## Net spin moment per atom and degree of spin polarisation near the Fermi level across crystals that contain selenium, computed values

The values in the table are computed ones: the net spin moment per atom and degree of spin polarisation near the Fermi level of 7 crystals that contain selenium, from PBEsol runs in FLEUR. The crystal structures were relaxed beforehand with PBE, a different method from the one used for these values.

| crystal | net moment per atom (μB) | degree of spin polarisation (%) |
|---|---|---|
| FeCuSe2 (P3m1) | 0.922 | 36.10 |
| V2SeS (P-6m2) | 0.931 | 24.46 |
| TiCrSe2 (P-3m1) | 0.966 | 3.78 |
| VSe (NiAs type) | 1.106 | 56.35 |
| Nd2SeO2 (P-3m1) | 1.200 | 100.00 |
| Cr3Se4 (C2/m) | 1.422 | 71.67 |
| TbSe (rock salt) | 2.767 | 93.89 |

In the net spin moment per atom column the two ends are TbSe and FeCuSe2: TbSe has the largest net spin moment per atom with 2.767 μB, and FeCuSe2 the smallest net spin moment per atom with 0.922 μB. There is a tendency in the table: a larger net spin moment per atom mostly comes with a higher degree of spin polarisation near the Fermi level. Compare TiCrSe2 with FeCuSe2. Although TiCrSe2 has a larger net spin moment per atom (0.966 μB versus 0.922 μB), its degree of spin polarisation near the Fermi level is lower (3.78 % versus 36.10 %).